The table below lists the lattice parameter c, density and volume per atom I have calculated so far for 6 crystals of space group P6_3/mmc that contain antimony, using optB88-vdW in CP2K. The mean atomic mass column is taken from the formulas and not from any of the runs.

| crystal | c (Å) | density (g/cm³) | volume per atom (Å³) | mean atomic mass (u) |
|---|---|---|---|---|
| Rb3Sb | 11.201 | 3.21 | 48.9 | 95 |
| BSb | 7.904 | 4.57 | 24.1 | 66 |
| K3Sb | 10.706 | 2.34 | 42.3 | 60 |
| Li2CuSb | 8.477 | 4.42 | 18.7 | 50 |
| Na3Sb | 9.516 | 2.68 | 29.5 | 48 |
| Li3Sb | 8.349 | 2.97 | 19.9 | 36 |

Of the crystals in the table, Rb3Sb has the largest volume per atom (48.9 Å³) and Li2CuSb the smallest volume per atom (18.7 Å³). Broadly, a crystal with a larger lattice parameter c also has a larger volume per atom in these results. The trend does not hold for Li2CuSb and BSb. Although the lattice parameter c of Li2CuSb is larger (8.477 Å compared with 7.904 Å), its volume per atom of 18.7 Å³ is smaller than the 24.1 Å³ of BSb.